The table below lists the net spin moments per atom of 6 crystals that contain manganese, calculated with PW91 in VASP 6.6.1. The structures used here come from an earlier relaxation with PBEsol. Unlike the other columns, the mean atomic mass is not computed but simply read off from the formula.

```
crystal     structure  net moment per atom (μB)  mean atomic mass (u)
MnRh2O4        spinel                       0.0                  46.4
MnNi6Pt         Fm-3m                       0.9                  75.3
MnCo2Ni4Pt     I4/mmm                       1.1                  75.3
MnCo4Ni2Pt     I4/mmm                       1.3                  75.4
ScMn2Sb2        P-3m1                       0.0                  79.7
CaMnBi2        P4/nmm                       0.9                 128.2
```

Averaged over the 3 crystals that contain nickel, the net spin moment per atom is 1.1 μB. For the rest it is 0.3 μB. Sorting the crystals by net spin moment per atom does not bring any clear order into the mean atomic mass.